# Table of density and lattice parameter a: crystals of space group P3m1 that contain tellurium

We calculated density and lattice parameter a for 15 crystals of space group P3m1 that contain tellurium with PBE+D3(BJ), running CP2K. The values follow. Unlike the other columns, mean atomic mass is taken from the formula, not calculated.

```json
[
  {"crystal": "Cu6TeSe3S2", "density (g/cm³)": 5.8, "a (Å)": 3.905, "mean atomic mass (u)": 67.49},
  {"crystal": "Zn2TeS", "density (g/cm³)": 5.1, "a (Å)": 4.056, "mean atomic mass (u)": 72.60},
  {"crystal": "AlIn2Te2S2", "density (g/cm³)": 5.0, "a (Å)": 4.265, "mean atomic mass (u)": 82.28},
  {"crystal": "Cu2TeSe", "density (g/cm³)": 6.3, "a (Å)": 4.085, "mean atomic mass (u)": 83.42},
  {"crystal": "Zn2TeSe", "density (g/cm³)": 5.5, "a (Å)": 4.163, "mean atomic mass (u)": 84.33},
  {"crystal": "SnTeS", "density (g/cm³)": 5.8, "a (Å)": 3.927, "mean atomic mass (u)": 92.79},
  {"crystal": "Cd2TeS", "density (g/cm³)": 5.4, "a (Å)": 4.373, "mean atomic mass (u)": 96.12},
  {"crystal": "GaIn3TeSe3", "density (g/cm³)": 5.4, "a (Å)": 4.051, "mean atomic mass (u)": 97.34},
  {"crystal": "Sb2Te2S", "density (g/cm³)": 6.1, "a (Å)": 4.171, "mean atomic mass (u)": 106.16},
  {"crystal": "GaIn3Te4", "density (g/cm³)": 5.6, "a (Å)": 4.267, "mean atomic mass (u)": 115.57},
  {"crystal": "ZnHgTeSe", "density (g/cm³)": 6.8, "a (Å)": 4.292, "mean atomic mass (u)": 118.14},
  {"crystal": "ZnCdHgTe3", "density (g/cm³)": 6.4, "a (Å)": 4.525, "mean atomic mass (u)": 126.86},
  {"crystal": "CdHgTeSe", "density (g/cm³)": 6.7, "a (Å)": 4.502, "mean atomic mass (u)": 129.89},
  {"crystal": "Hg2TeS", "density (g/cm³)": 7.6, "a (Å)": 4.407, "mean atomic mass (u)": 140.21},
  {"crystal": "Hg2TeSe", "density (g/cm³)": 7.7, "a (Å)": 4.517, "mean atomic mass (u)": 151.94}
]
```

- Crystals with a higher mean atomic mass mostly have a larger lattice parameter a as well.
- An exception is GaIn3TeSe3. Its mean atomic mass, 97.34 u, is higher than that of AlIn2Te2S2, 82.28 u, but its lattice parameter a, 4.051 Å, is smaller than the 4.265 Å of AlIn2Te2S2.
- The largest lattice parameter a is that of ZnCdHgTe3, at 4.525 Å, and the smallest is that of Cu6TeSe3S2, at 3.905 Å.
- In the series Zn2TeS 4.056 Å, Cd2TeS 4.373 Å, Hg2TeS 4.407 Å, one element moves down its group and the lattice parameter a rises each time.
- The lattice parameter a averages 4.449 Å among the 5 crystals that contain mercury and 4.126 Å among the rest.